The 10 films with (110) faces in the table below were calculated with LDA in VASP 6.6.1, and for each we give the density of states near the Fermi level, mean nearest-neighbour distance, surface energy and work function.

| crystal | crystal structure | film | DOS within 0.2 eV of the Fermi level (states/eV per atom) | mean nearest-neighbour distance (Å) | surface energy (J/m²) | work function (eV) |
|---|---|---|---|---|---|---|
| Fe2CoNi(110) | P4/mmm | 4.0 Å | 0.949 | 2.32 | 2.450 | 5.178 |
| LaMgSi(110) | I4_1md | 4.6 Å | 0.759 | 2.70 | 1.101 | 3.490 |
| LaDyZnCd(110) | F-43m | 5.2 Å | 3.256 | 2.95 | 0.974 | 3.376 |
| HfTi2(110) | C2/m | 5.7 Å | 1.231 | 2.67 | 2.118 | 3.610 |
| NiPtSi2(110) | P4mm | 9.2 Å | 0.212 | 2.33 | 0.980 | 5.084 |
| ZrN(110) | rock salt | 9.6 Å | 0.354 | 2.19 | 3.025 | 3.062 |
| Cu(110) | fcc | 5.0 Å | 0.341 | 2.42 | 2.086 | 4.848 |
| WSiGe(110) | I4mm | 11.6 Å | 0.611 | 2.54 | 2.333 | 4.596 |
| NbAlRu2(110) | Heusler | 8.6 Å | 0.569 | 2.56 | 2.904 | 4.746 |
| InIrBi(110) | half-Heusler | 9.1 Å | 0.558 | 2.71 | 0.965 | 4.589 |

At the top end of the surface energy values sits ZrN(110) with 3.025 J/m². At the bottom end is InIrBi(110) with 0.965 J/m². Crystals with a larger mean nearest-neighbour distance mostly show a lower surface energy, although not every pair need follow this. One departure concerns HfTi2(110) and NiPtSi2(110). With 2.67 Å, HfTi2(110) has a larger mean nearest-neighbour distance than NiPtSi2(110) with 2.33 Å, but its surface energy is higher: 2.118 J/m² compared with 0.980 J/m². LaMgSi(110) (2.70 Å) and HfTi2(110) (2.67 Å) match closely in mean nearest-neighbour distance. Their surface energy, however, is 1.101 J/m² and 2.118 J/m², respectively.